This table gives calculated values of the electron mean free path at 300 K, Poisson's ratio, transverse speed of sound and shear modulus for 6 crystals of two elements. The calculations used r2SCAN and were carried out in the unnamed code.

```
crystal	electron mean free path at 300 K (nm)	Poisson's ratio	transverse speed of sound (km/s)	shear modulus (GPa)
AlIr (CsCl type)	122.57	0.311	2.836	109.2
YRh (CsCl type)	25.29	0.358	2.140	36.6
AlRu (NiAs type)	16.47	0.274	3.788	110.3
Al3Ag (I4/mmm)	11.90	0.356	2.507	29.9
LuH2 (fluorite)	10.03	0.209	2.728	70.3
RhRu3 (P-6m2)	7.33	0.267	3.777	177.4
```

The values of the electron mean free path at 300 K span the interval between 7.33 nm, found for RhRu3, and 122.57 nm, found for AlIr. A longer electron mean free path at 300 K is, for the most part, accompanied by a higher Poisson's ratio. One deviation concerns AlIr and YRh. The electron mean free path at 300 K is longer for AlIr, at 122.57 nm against 25.29 nm, but the Poisson's ratio of AlIr, 0.311, is lower than that of YRh, 0.358.